## On the volume per atom, maximum zone-centre phonon frequency without LO shift and minimum optical phonon frequency of crystals of space group P4/mmm

In the table that follows, 7 crystals of space group P4/mmm are listed together with their volume per atom, maximum zone-centre phonon frequency without LO shift and minimum optical phonon frequency. These values were not measured but calculated, with r2SCAN in VASP.

```
crystal   volume per atom (Å³)  max. phonon at Γ, no LO shift (cm⁻¹)  min. optical phonon at Γ (cm⁻¹)
TaWC2                    10.75                                 598.8                           112.29
HfTiN2                   10.64                                 564.8                           206.46
Al4CoPt                  16.02                                 417.1                           112.08
TiAl6W                   15.11                                 383.4                           137.57
TiAl3                    16.12                                 298.8                           121.42
BaPd2Sb2                 25.89                                 184.2                            46.72
CdSnSe2                  24.93                                 123.0                            39.10
```

In most cases, a crystal with a higher maximum zone-centre phonon frequency without LO shift than another had a smaller volume per atom. This did not hold for TaWC2 and HfTiN2. The maximum zone-centre phonon frequency without LO shift of TaWC2 was higher (598.8 cm⁻¹ against 564.8 cm⁻¹), while its volume per atom was larger (10.75 Å³ against 10.64 Å³). Crystals that contain titanium, of which there were 3, had a mean volume per atom of 13.96 Å³, compared with 19.40 Å³ for all others. Of all the crystals listed, BaPd2Sb2 had the largest volume per atom and HfTiN2 the smallest.